### Calculated values of net spin moment per atom and Fermi velocity for crystals of space group P4/mmm that contain cobalt

This table holds calculated values, not measured ones: the net spin moment per atom and Fermi velocity of 9 crystals of space group P4/mmm that contain cobalt, obtained with SCAN in VASP. All structures come from an earlier relaxation with PBEsol. I did not calculate the mean atomic mass. It comes directly from the chemical formula.

```
crystal	mean atomic mass (u)	net moment per atom (μB)	mean Fermi velocity (×10⁵ m/s)
MgCoO2	28.8	0.30	3.531
Co2SiGe	54.6	0.38	5.066
Mn2FeCo	56.2	1.80	3.589
Co3Cu	60.1	1.31	4.257
Fe2CoRu	67.9	2.18	3.185
Co3Pd	70.8	1.48	4.666
Al2CoIr	76.3	0.10	6.485
Al2CoPt	77.0	0.22	7.571
Co2AuSn	108.4	0.71	4.034
```

Of all the crystals here, Al2CoPt has the highest Fermi velocity (7.571 ×10⁵ m/s), while Fe2CoRu has the lowest (3.185 ×10⁵ m/s). On the whole, the net spin moment per atom is smaller where the Fermi velocity is higher, though not in every case. The tendency does not hold for Co3Pd and MgCoO2. The Fermi velocity of Co3Pd is 4.666 ×10⁵ m/s and that of MgCoO2 is 3.531 ×10⁵ m/s, but the net spin moment per atom of Co3Pd, 1.48 μB, is larger than the 0.30 μB of MgCoO2. MgCoO2 and Mn2FeCo have nearly the same Fermi velocity, 3.531 ×10⁵ m/s and 3.589 ×10⁵ m/s, but clearly different net spin moments per atom: 0.30 μB and 1.80 μB.